The density, density of states near the Fermi level, mean nearest-neighbour distance and Fermi velocity of 11 crystals that contain ruthenium were calculated with MS2 in GPAW and are tabulated below.

| crystal | density (g/cm³) | DOS within 0.2 eV of the Fermi level (states/eV per atom) | mean nearest-neighbour distance (Å) | mean Fermi velocity (×10⁵ m/s) |
|---|---|---|---|---|
| PtRu (CsCl type) | 17.0 | 1.3 | 2.660 | 4.259 |
| RuWCN (Pmm2) | 12.9 | 0.6 | 2.158 | 3.137 |
| TaCu2Ru (P4/mmm) | 12.7 | 0.6 | 2.599 | 3.816 |
| Ga2RhRu (Heusler) | 10.6 | 0.3 | 2.592 | 8.417 |
| CuRu2 (fluorite) | 10.1 | 1.4 | 2.419 | 3.540 |
| TiRu (CsCl type) | 8.6 | 0.2 | 2.653 | 7.360 |
| Al2RhRu (Heusler) | 8.1 | 0.3 | 2.582 | 9.025 |
| AlRu (CsCl type) | 8.0 | 0.8 | 2.586 | 5.522 |
| LiGa2Ru (Heusler) | 7.6 | 0.4 | 2.595 | 7.081 |
| Al2NiRu (Heusler) | 7.1 | 0.4 | 2.534 | 4.121 |
| Al2Ru (P4/mmm) | 5.1 | 0.4 | 2.534 | 8.410 |

In most cases the density of states near the Fermi level is lower where the Fermi velocity is higher. The tendency does not hold for PtRu and RuWCN: the Fermi velocity of PtRu is higher (4.259 ×10⁵ m/s against 3.137 ×10⁵ m/s), while its density of states near the Fermi level is higher (1.3 states/eV per atom against 0.6 states/eV per atom). A second deviation occurs between AlRu and Al2NiRu, where the higher Fermi velocity belongs to AlRu (5.522 ×10⁵ m/s against 4.121 ×10⁵ m/s) but the density of states near the Fermi level of AlRu, 0.8 states/eV per atom, is higher than that of Al2NiRu, 0.4 states/eV per atom. CuRu2 has the highest density of states near the Fermi level in the table, at 1.4 states/eV per atom, and TiRu the lowest, at 0.2 states/eV per atom.